For 12 films with (010) faces, we calculate the surface energy, work function and band gap with r2SCAN, running the calculations in the unnamed plane-wave code, and collect the results in the table below.

```
crystal         crystal structure    film  surface energy (J/m²)  work function (eV)  band gap (eV)
HfTa2NbC4(010)               C2/m   7.9 Å                    3.5                 3.7            0.0
TiW7(010)                    Cmmm  11.2 Å                    3.4                 4.8            0.0
TaNb2N3(010)                 Amm2   4.4 Å                    3.3                 4.0            0.0
ZnCdO2(010)                Pmn2_1  12.2 Å                    2.3                 5.5            0.0
CoNiSiGe(010)              Pmn2_1   5.3 Å                    2.3                 4.8            0.0
WP2(010)                     C2/m   9.4 Å                    1.9                 4.9            0.0
Nb2As3P(010)                   Cm  10.0 Å                    1.7                 4.5            0.0
NiPtGe(010)                  Pmmn  11.0 Å                    1.6                 5.0            0.0
HfTiNbN3(010)                Imm2   4.4 Å                    1.5                 2.6            0.0
TiNiGe2(010)               Pmn2_1  11.5 Å                    1.2                 4.1            0.0
InMoO4(010)                  Cmmm  13.6 Å                    0.8                 4.9            0.0
CuGe2As3(010)                  Cc  11.9 Å                    0.7                 4.7            0.0
```

No crystal here has a surface energy above that of HfTa2NbC4(010), 3.5 J/m², and none falls below that of CuGe2As3(010), 0.7 J/m². In these crystals, the work function does not follow the surface energy in any clear way.